This table holds calculated values of the outward shift of the neighbours and maximum shift of a host atom for 15 point defects in crystals that contain silicon, obtained with PBE in the unnamed code.

\begin{tabular}{lrrrr}
\hline
crystal & crystal structure & defect & mean outward shift of neighbours (Å) & max. shift of a host atom (Å) \\
\hline
SiGe5Sn2 & R3m & Si-on-Ge antisite (site 2 of 5), cell of 32 atoms & -0.037 & 0.04 \\
GdPdRuSi2 & I-4m2 & Si vacancy, cell of 24 atoms & 0.014 & 0.09 \\
TaSiAs & P4/nmm & Si-on-Ta antisite, cell of 24 atoms & 0.006 & 0.10 \\
LaNiSi & I4\_1md & Ni vacancy, cell of 29 atoms & 0.160 & 0.16 \\
WMoSi2Ge2 & Cmmm & Ge vacancy, cell of 35 atoms & -0.061 & 0.26 \\
SiGe & wurtzite & Si vacancy, cell of 35 atoms & -0.173 & 0.26 \\
HfPtSi & half-Heusler & Pt vacancy, cell of 23 atoms & -0.125 & 0.28 \\
Si7Ge6Sn & R3m & Si vacancy (site 7 of 7), cell of 41 atoms & -0.252 & 0.28 \\
SiGe4SnPb2 & Amm2 & Pb-on-Si antisite, cell of 32 atoms & 0.259 & 0.28 \\
SiGeSn2O8 & Cmm2 & O vacancy (site 3 of 4), cell of 23 atoms & -0.045 & 0.31 \\
ZrPt3Si4 & Pm & Zr vacancy, cell of 31 atoms & -0.159 & 0.44 \\
Si7Ge8Sn & Cm & Si vacancy (site 6 of 7), cell of 31 atoms & -0.304 & 0.53 \\
SiSn3 & P-4m2 & Sn vacancy (next to 4 Sn), cell of 31 atoms & -0.409 & 0.56 \\
SiGe4Sn3 & P3m1 & Ge vacancy (site 2 of 4), cell of 31 atoms & -0.363 & 0.60 \\
SnGeSiC & Pm & Si vacancy (next to 4 Ge), cell of 23 atoms & -0.493 & 1.52 \\
\hline
\end{tabular}

The table shows a general tendency for the maximum shift of a host atom to decrease as the outward shift of the neighbours increases, although not in every case. An exception is the Pb-on-Si antisite in SiGe4SnPb2: its outward shift of the neighbours of 0.259 Å is larger than that of the Si-on-Ge antisite in SiGe5Sn2 (-0.037 Å), while its maximum shift of a host atom of 0.28 Å is larger than that of the Si-on-Ge antisite in SiGe5Sn2 (0.04 Å). The maximum shift of a host atom is largest for the Si vacancy in SnGeSiC, at 1.52 Å, and smallest for the Si-on-Ge antisite in SiGe5Sn2, at 0.04 Å.